# Table of volume per atom, effective electron mass and effective hole mass for crystals that contain indium

The table lists 8 crystals that contain indium with their volume per atom, effective electron mass and effective hole mass. All values were calculated with PBEsol in SIESTA 5.4.2.

```
crystal,volume per atom (Å³),electron mass (mₑ),hole mass (mₑ)
Al2In3As2P3 (Cm),24.71,0.1,0.17
Sc6AlInN8 (Pmm2),11.08,0.2,0.44
InB2N3 (P3m1),8.80,0.3,0.50
ScAlIn2N4 (I-4m2),11.45,0.1,0.81
In2O3 (R-3c),13.01,0.1,1.60
GaInO3 (R-3),11.40,0.2,1.66
VInO4 (I4_1/a),11.07,1.1,1.86
Sc2AlInO6 (Cm),11.54,0.6,2.16
```

Crystals with a larger effective electron mass tend to have a smaller volume per atom. The rule is not strict. Not every pair follows this. Sc2AlInO6 has an effective electron mass of 0.6 mₑ, and Sc6AlInN8 one of 0.2 mₑ. The volume per atom of Sc2AlInO6 is larger, however, at 11.54 Å³ compared with 11.08 Å³. The volume per atom spans a range from 8.80 Å³ for InB2N3 to 24.71 Å³ for Al2In3As2P3.

The results say nothing about whether every crystal here can be made. Several may exist only on paper.